### Point defects in crystals that contain silver compared by maximum gap near the Fermi level and outward shift of the neighbours

Here are 20 point defects in crystals that contain silver, with their maximum gap near the Fermi level and outward shift of the neighbours as calculated with PBE using the unnamed code.

| crystal | crystal structure | defect | max. gap near the Fermi level (eV) | mean outward shift of neighbours (Å) |
|---|---|---|---|---|
| LiAgCl2 | Pmn2_1 | Ag vacancy, +0.5% biaxial strain in the (001) plane, cell of 31 atoms | 2.715 | 0.035 |
| LaAgO2 | P6_3/mmc | La-on-Ag antisite, cell of 32 atoms | 2.106 | 0.123 |
| AgI | I-4m2 | Ag vacancy, +3% biaxial strain in the (001) plane, cell of 31 atoms | 1.456 | -0.016 |
| CuAg3I4 | P-43m | Cu vacancy, cell of 31 atoms | 1.412 | 0.065 |
| CsAgO | I4/mmm | O vacancy, cell of 35 atoms | 1.354 | -0.043 |
| NaLiAg2O2 | C2/c | Ag-on-Na antisite, cell of 24 atoms | 0.969 | -0.074 |
| Na2AgBi3S6 | C2/m | Bi-on-Na antisite, cell of 24 atoms | 0.910 | -0.058 |
| LiAgO | P-42m | Li vacancy, cell of 23 atoms | 0.891 | 0.736 |
| FeAgC2O6 | R-3 | O vacancy, cell of 29 atoms | 0.718 | 0.410 |
| SrCdAg4O4 | C2 | Ag vacancy (site 2 of 2), cell of 29 atoms | 0.649 | -0.049 |
| FeAgMo2O8 | P2 | O vacancy (site 1 of 4), cell of 23 atoms | 0.618 | 0.534 |
| AgBiP2Se6 | – | P vacancy (site 1 of 2), sheet, cell of 29 atoms | 0.618 | -0.491 |
| NaAgTe | P4/nmm | Na vacancy, cell of 23 atoms | 0.524 | -0.042 |
| AlGaAg2Se4 | I-4 | Al-on-Ag antisite (site 2 of 2), cell of 40 atoms | 0.459 | -0.120 |
| Zn2InAgSe4 | Cm | Zn vacancy (site 1 of 2), cell of 31 atoms | 0.372 | -0.103 |
| Cd2AgCCl | P4mm | Cd vacancy, cell of 29 atoms | 0.350 | 0.307 |
| CrAgSe2 | R3m | Ag-on-Cr antisite, +1% biaxial strain in the (0001) plane, cell of 28 atoms | 0.334 | 0.171 |
| AgInTe2 | I-42d | Te-on-In antisite, cell of 32 atoms | 0.287 | 0.183 |
| AgBiAsI | R3m | Bi-on-I antisite, cell of 28 atoms | 0.239 | -0.138 |
| CrAgTe2 | R3m | Te-on-Cr antisite, cell of 28 atoms | 0.214 | 0.190 |

Looking at outward shift of the neighbours alone, the Li vacancy in LiAgO leads with 0.736 Å, and the P vacancy in AgBiP2Se6 trails with -0.491 Å. No clear pattern links outward shift of the neighbours and maximum gap near the Fermi level among these crystals. The 3 crystals that contain bismuth have a mean outward shift of the neighbours of -0.229 Å, the others one of 0.136 Å.